Below, the longitudinal speed of sound, minimum direct gap and effective electron mass of 12 crystals that contain magnesium are shown. These values were obtained from r2SCAN calculations in VASP.

<table>
<tr><th>crystal</th><th>structure</th><th>longitudinal speed of sound (km/s)</th><th>minimum direct gap (eV)</th><th>electron mass (mₑ)</th></tr>
<tr><td>RbMgBi</td><td>P4/nmm</td><td>2.8</td><td>0.89</td><td>0.1</td></tr>
<tr><td>MgBeHg2Te4</td><td>P3m1</td><td>3.2</td><td>0.57</td><td>0.1</td></tr>
<tr><td>Mg3Hg2Te5</td><td>I-4m2</td><td>3.3</td><td>1.04</td><td>0.1</td></tr>
<tr><td>Mg4Te3Se</td><td>P-43m</td><td>4.1</td><td>2.72</td><td>0.2</td></tr>
<tr><td>MgBe3Te4</td><td>P-43m</td><td>4.5</td><td>2.52</td><td>0.4</td></tr>
<tr><td>Mg4TeSe3</td><td>P-43m</td><td>4.5</td><td>2.69</td><td>0.3</td></tr>
<tr><td>MgGeAs2</td><td>I-42d</td><td>4.9</td><td>1.19</td><td>0.1</td></tr>
<tr><td>CaMg2As2</td><td>P-3m1</td><td>5.7</td><td>2.33</td><td>0.4</td></tr>
<tr><td>Mg3SeS2</td><td>Imm2</td><td>5.8</td><td>3.62</td><td>0.3</td></tr>
<tr><td>MgS</td><td>P6_3mc</td><td>6.6</td><td>4.16</td><td>0.3</td></tr>
<tr><td>Mg2Si</td><td>antifluorite</td><td>8.0</td><td>2.49</td><td>0.2</td></tr>
<tr><td>MgO</td><td>rock salt</td><td>9.9</td><td>5.73</td><td>0.4</td></tr>
</table>

Of all entries, the longitudinal speed of sound of MgO is highest (9.9 km/s). That of RbMgBi is lowest (2.8 km/s). On the whole, the longitudinal speed of sound is higher in crystals whose minimum direct gap is larger. The trend is not without exceptions. Against this tendency, the longitudinal speed of sound of Mg4Te3Se (4.1 km/s) is lower than that of CaMg2As2 (5.7 km/s), although Mg4Te3Se has a larger minimum direct gap (2.72 eV against 2.33 eV). A further exception is given by Mg4TeSe3 and Mg2Si. The minimum direct gap of Mg4TeSe3 is larger, 2.69 eV compared with 2.49 eV. Its longitudinal speed of sound, however, is lower: 4.5 km/s for Mg4TeSe3, 8.0 km/s for Mg2Si. The crystals that contain tellurium number 5. A mean longitudinal speed of sound of 3.9 km/s is found for them, against 6.2 km/s for the rest. Compare MgBe3Te4 and Mg2Si. Their minimum direct gap is close (2.52 eV, 2.49 eV). Their longitudinal speed of sound clearly differs (4.5 km/s, 8.0 km/s).